Calculated with rSCAN in VASP, the density and mean nearest-neighbour distance of 11 crystals of space group P4/mmm are collected in the table below. Mean atomic masses in the table follow directly from the formulas and are not results of the calculations.

```
crystal    density (g/cm³)  mean nearest-neighbour distance (Å)  mean atomic mass (u)
CsSnIBr2              4.17                                 3.21                   108
SnPb3Se4              7.62                                 3.05                   132
CuSiSb2               6.93                                 2.95                    84
Al2AsP                3.90                                 2.57                    40
Al2NiOs               9.93                                 2.54                    76
BaSrZr2O6             5.75                                 2.26                    50
LiInO                 5.75                                 2.15                    46
BaTi2PbO6             7.18                                 2.13                    54
SrTi2PbO6             6.73                                 2.12                    49
CaTi2PbO6             6.20                                 2.09                    44
Sr2VNiO6              5.73                                 2.03                    38
```

At 3.21 Å, the mean nearest-neighbour distance of CsSnIBr2 is the largest in the set. That of Sr2VNiO6, 2.03 Å, is the smallest. Taken over the whole table, a higher mean atomic mass is mostly found together with a larger mean nearest-neighbour distance.

With a mean nearest-neighbour distance of 2.57 Å, Al2AsP exceeds BaTi2PbO6 (2.13 Å) in this respect, yet the mean atomic mass of Al2AsP, 40 u, is lower than that of BaTi2PbO6, 54 u. Down one group of the periodic table, the series CaTi2PbO6 2.09 Å, SrTi2PbO6 2.12 Å, BaTi2PbO6 2.13 Å shows a mean nearest-neighbour distance that increases at each step. Calculations of this kind do not show whether all of these crystals can be made, and some exist only on paper.